**Point defects in crystals that contain zirconium: maximum shift of a host atom, defect formation energy and density of states near the Fermi level**

Listed below are 8 point defects in crystals that contain zirconium with their maximum shift of a host atom, defect formation energy and density of states near the Fermi level. These are calculated values, obtained with r2SCAN+D3(BJ) in the unnamed plane-wave code.

\begin{tabular}{lrrrrr}
\hline
crystal & crystal structure & defect & max. shift of a host atom (Å) & defect formation energy (eV) & DOS within 0.4 eV of the Fermi level (states/eV per atom) \\
\hline
Zr3Te2 & I4/mmm & Te vacancy, cell of 24 atoms & 0.08 & 1.5 & 0.677 \\
Zr3TiTe7Se & P3m1 & Te vacancy (site 4 of 7), cell of 35 atoms & 0.32 & 2.8 & 0.493 \\
Zr2HfNbTe8 & C2/m & Te vacancy (site 2 of 4), cell of 23 atoms & 0.56 & 2.9 & 0.392 \\
ZrTiInN & P-6m2 & In-on-Ti antisite, cell of 32 atoms & 0.12 & 3.7 & 0.444 \\
ZrHfTe2Se2 & P2/m & Kr interstitial, cell of 25 atoms & 1.56 & 3.7 & 0.116 \\
Zr2TaGe2 & P4/mbm & Ge-on-Zr antisite, cell of 40 atoms & 0.11 & 4.2 & 0.438 \\
Zr3Te2S4 & P3m1 & S vacancy (site 2 of 4), cell of 35 atoms & 0.05 & 4.4 & 0.305 \\
ZrTa5C6 & P-3m1 & Ta vacancy (site 1 of 3), cell of 47 atoms & 0.09 & 5.7 & 0.246 \\
\hline
\end{tabular}

There is a general tendency for the defect formation energy to be lower where the density of states near the Fermi level is higher. For the S vacancy in Zr3Te2S4 and the Kr interstitial in ZrHfTe2Se2 the tendency is reversed. The density of states near the Fermi level is 0.305 states/eV per atom for the S vacancy in Zr3Te2S4 and 0.116 states/eV per atom for the Kr interstitial in ZrHfTe2Se2, while the defect formation energy is 4.4 eV and 3.7 eV, so that the defect formation energy of the S vacancy in Zr3Te2S4 is higher despite its higher density of states near the Fermi level. Of the crystals in the table, the Te vacancy in Zr3Te2 has the highest density of states near the Fermi level, at 0.677 states/eV per atom, and the Kr interstitial in ZrHfTe2Se2 has the lowest density of states near the Fermi level, at 0.116 states/eV per atom.